Summary of change in volume per atom and distance to the site's neighbours across point defects in crystals that contain arsenic

I've put the change in volume per atom and distance to the site's neighbours of 11 point defects in crystals that contain arsenic into the table below. The figures come from PET-OMat-S calculations run in UPET 0.3.1.

| crystal | crystal structure | defect | change in volume (%) | mean distance to neighbours (Å) |
|---|---|---|---|---|
| Ga5InAs3P3 | Pm | Sn-doped, cell of 24 atoms | 3.360 | 2.603 |
| In5As4P | I-4 | 8.33% Te | 2.031 | 2.923 |
| Al3In3SbAs3P2 | P31m | Sn-doped, cell of 36 atoms | 1.569 | 2.699 |
| GaIn3BiAs3 | Amm2 | Se-doped, cell of 32 atoms | 1.122 | 2.816 |
| Ga5In2As2P5 | R3m | 25% Se | 1.097 | 2.590 |
| Ga5InAs5P | P3m1 | Si-doped, cell of 36 atoms | -0.386 | 2.412 |
| AlGa2As2P | P3m1 | 12.5% Si | -0.454 | 2.421 |
| TiCdAsP | R3m | 12.5% O | -0.604 | 2.512 |
| InBAsP | P3m1 | Ge-doped, cell of 36 atoms | -0.704 | 2.234 |
| AlGa5Sb3As3 | R3 | Fe-doped, cell of 24 atoms | -0.929 | 2.519 |
| MoAs | I4_1md | 25% P, +0.5% biaxial strain in the (001) plane | -1.819 | 2.509 |

In most cases a larger change in volume per atom goes with a larger distance to the site's neighbours, although there are exceptions. Take Si-doped Ga5InAs5P and Fe-doped AlGa5Sb3As3, which do not fit: the change in volume per atom of Si-doped Ga5InAs5P is larger (-0.386 %, against -0.929 % for Fe-doped AlGa5Sb3As3), whilst its distance to the site's neighbours is smaller (2.412 Å, against 2.519 Å). Sn-doped Ga5InAs3P3 has the largest change in volume per atom in the table, at 3.360 %, and MoAs with 25% P the smallest, at -1.819 %.